## Films with (11-20) faces: electron affinity, ionisation energy and band gap

The table lists the electron affinity, ionisation energy and band gap of 15 films with (11-20) faces, calculated with HSE06@PBE in GPAW. Structure relaxation was done earlier, with LDA.

```
crystal,crystal structure,film,electron affinity (eV),ionisation energy (eV),band gap (eV)
Ba2PCl(11-20),R-3m,6.8 Å,2.06,3.29,1.23
SrHfN2(11-20),R-3m,8.2 Å,1.77,3.25,1.48
SiGe3(11-20),R3m,"9.8 Å, H-capped",3.13,4.73,1.60
RbLiO(11-20),P6_3/mmc,6.8 Å,0.90,3.16,2.25
NaYAsBr(11-20),R3m,12.4 Å,2.23,4.59,2.35
GaAlP2(11-20),P3m1,9.6 Å,3.70,6.08,2.39
Li2NbBiO6(11-20),R-3,10.3 Å,5.84,8.37,2.53
ZnCdSe2(11-20),P3m1,8.1 Å,3.64,6.40,2.76
Al2GaP3(11-20),P3m1,3.8 Å,3.46,6.36,2.90
MgZnO2(11-20),R-3m,8.9 Å,3.24,6.19,2.95
MgZn2O3(11-20),P3m1,9.6 Å,3.63,7.07,3.45
MgHgS2(11-20),R3m,4.1 Å,3.16,6.81,3.65
AlGaO3(11-20),R3c,9.7 Å,4.24,8.37,4.12
LiGaO2(11-20),R-3m,7.2 Å,2.84,7.07,4.23
BN(11-20),wurtzite,5.1 Å,1.96,7.41,5.44
```

There is a general tendency for the band gap to be larger in crystals where the ionisation energy is higher. The tendency does not hold for Li2NbBiO6(11-20) and MgHgS2(11-20). With an ionisation energy of 8.37 eV against 6.81 eV, Li2NbBiO6(11-20) still has a band gap of 2.53 eV, which is smaller than the 3.65 eV of MgHgS2(11-20). BN(11-20) has the largest band gap, at 5.44 eV. Ba2PCl(11-20) has the smallest, at 1.23 eV.